Crystals that contain caesium: band gap, bulk modulus and formation energy

The table lists 9 crystals that contain caesium. For each crystal it gives the band gap, bulk modulus and formation energy. All values were calculated with LDA in SIESTA 5.4.2.

```
crystal,band gap (eV),bulk modulus (GPa),formation energy (eV/atom)
Cs2NbSbO6 (Fm-3m),1.0,170,-2.24
CsNa2Sb (Heusler),0.6,22,-0.50
Cs2CdPbI6 (Fm-3m),0.9,25,-1.40
CsNa2P (Heusler),0.8,26,-0.30
CsRb2TaO8 (I-42m),3.3,45,-1.88
CsCd4P3 (R-3m),0.0,57,-0.20
CsBi2 (cubic Laves),0.0,35,-0.44
CsZn4AsP2 (P4/mmm),0.3,50,-0.27
CsNa2Bi (Heusler),0.2,20,-0.47
```

The band gap mostly falls as the formation energy grows. A few crystals may break this pattern. CsNa2P and CsNa2Bi go against this tendency. CsNa2P has the higher formation energy, -0.30 eV/atom against -0.47 eV/atom. Yet its band gap is larger, 0.8 eV against 0.2 eV. Another exception follows from CsZn4AsP2 and CsBi2. For CsZn4AsP2, the formation energy is -0.27 eV/atom. For CsBi2, it is -0.44 eV/atom. So CsZn4AsP2 has the higher formation energy. The band gap of CsZn4AsP2, however, is larger: 0.3 eV against 0.0 eV.